Effective hole mass and band gap of single layers

Calculations with PBEsol in GPAW with local orbitals supply the effective hole mass and band gap of 6 single layers, which the following table sets side by side.

```
crystal    hole mass (mₑ)  band gap (eV)
MgZnSn6O8           7.572          2.596
MgSn3O4             6.744          2.585
ZnSn3O4             4.017          2.552
W2MoTe6             0.476          1.149
Ga5SbSe9            0.423          1.123
In5SbSe9            0.432          0.427
```

Between In5SbSe9, at 0.427 eV, and MgZnSn6O8, at 2.596 eV, lie the band gaps of all the other crystals. Crystals with a larger effective hole mass mostly have a larger band gap as well. Compare In5SbSe9 with Ga5SbSe9. The effective hole mass is larger for In5SbSe9, 0.432 mₑ against 0.423 mₑ, and still the band gap of In5SbSe9 is smaller: 0.427 eV against 1.123 eV. Split the table in two: 3 crystals contain oxygen and average a band gap of 2.578 eV, and the remaining ones average 0.900 eV.